## A look at surface energy and mean nearest-neighbour distance in films that contain tellurium

For 10 films that contain tellurium, the surface energy and mean nearest-neighbour distance shown below come from calculations with PET-OMAD-S, run in UPET 0.3.1.

| crystal | crystal structure | film | surface energy (J/m²) | mean nearest-neighbour distance (Å) |
|---|---|---|---|---|
| InTe(010) | C2/m | 8.8 Å | 0.25 | 2.849 |
| LaSbTe(100) | P4/nmm | 8.8 Å | 0.57 | 3.057 |
| HgZnTe2(11-20) | R3m | 8.8 Å | 0.20 | 2.645 |
| PbTe(010) | NiAs type | 3.9 Å | 0.42 | 3.133 |
| PdPtTe2(11-20) | R3m | 4.0 Å | 0.64 | 2.540 |
| GeBiTe2(11-20) | R-3m | 4.1 Å | 0.31 | 2.777 |
| CuBiTeO(100) | P4/nmm | 4.0 Å | 0.37 | 2.265 |
| CdHgTeS(11-20) | P3m1 | 6.5 Å | 0.19 | 2.561 |
| GaCuTe2(110) | I-42d | 6.5 Å | 0.33 | 2.543 |
| ZnCdTe2(11-20) | P3m1 | 6.6 Å | 0.24 | 2.636 |

Looking at surface energy alone, PdPtTe2(11-20) leads with 0.64 J/m², and CdHgTeS(11-20) trails with 0.19 J/m². As for surface energy and mean nearest-neighbour distance, the table gives no sign that one tracks the other.